# Crystals of space group Pmmm that contain tin: volume per atom, lattice parameter c and lattice parameter b

The volume per atom, lattice parameter c and lattice parameter b of 13 crystals of space group Pmmm that contain tin are collected here. Each value is the result of a calculation with SevenNet-l3i5 in SevenNet.

```
crystal     volume per atom (Å³)  c (Å)  b (Å)
Hf2SiSnO8                   11.6   6.72   6.65
HfSiSn2O8                   11.6   6.72   6.65
Si2SnPbO8                   10.9   6.74   6.57
HfSiGeSnO8                  10.9   6.63   6.56
SiGeSn2O8                   10.7   6.56   6.43
SiGe2SnO8                   10.0   6.41   6.40
Mg2Sn2Te3S                  27.5   8.51   6.08
Cd2Sn2TeS3                  24.5   8.19   5.88
Ge3SnS4                     21.5   7.86   5.57
HfSn3O8                     11.2   7.36   5.13
AlCuSnAs2                   24.0   7.46   4.44
Sn2Pb2N3F3                  15.1   9.14   4.21
Pd2Pt2GeSn                  18.4   6.92   4.17
```

Sn2Pb2N3F3 has the largest lattice parameter c in the table, 9.14 Å. The smallest lattice parameter c belongs to SiGe2SnO8, at 6.41 Å. In most pairs of crystals, the one with the larger volume per atom also has the larger lattice parameter c. Compare AlCuSnAs2 with Sn2Pb2N3F3. With 24.0 Å³ against 15.1 Å³, AlCuSnAs2 has the larger volume per atom. Its lattice parameter c, however, is smaller, at 7.46 Å against 9.14 Å. The mean lattice parameter c is 6.63 Å for the 6 crystals that contain silicon and 7.92 Å for all others.